The Fermi velocities shown here for 8 crystals that contain sodium were not measured but calculated, with WC as implemented in FLEUR. The calculations used structures that had previously been relaxed with PBEsol. The mean atomic mass given in the table was not a result of the calculations but followed directly from the chemical formula.

\begin{tabular}{lrrr}
\hline
crystal & structure & mean atomic mass (u) & mean Fermi velocity (×10⁵ m/s) \\
\hline
NaMoO2 & R-3m & 37.73 & 6.3 \\
NaInO & P4/mmm & 51.27 & 5.5 \\
NaGa2 & I4/mmm & 54.15 & 9.7 \\
NaCd & Pmmn & 67.70 & 9.3 \\
NaSn & P4/mmm & 70.85 & 9.9 \\
NaTl & Fd-3m & 113.69 & 7.0 \\
NaBi & P4/mmm & 115.98 & 10.2 \\
NaHg2 & P6/mmm & 141.39 & 10.0 \\
\hline
\end{tabular}

The highest Fermi velocity in the table was found for NaBi (10.2 ×10⁵ m/s), the lowest for NaInO (5.5 ×10⁵ m/s). The Fermi velocity and the mean atomic mass tended to rise together: where the Fermi velocity was higher, the mean atomic mass was usually higher as well.

An exception to this tendency was NaGa2: its Fermi velocity was higher than that of NaTl (9.7 ×10⁵ m/s against 7.0 ×10⁵ m/s), yet its mean atomic mass was lower (54.15 u against 113.69 u). With values of Fermi velocity of 9.9 ×10⁵ m/s and 10.0 ×10⁵ m/s, NaSn and NaHg2 were almost alike in this respect, yet their mean atomic mass was clearly different: 70.85 u for NaSn and 141.39 u for NaHg2.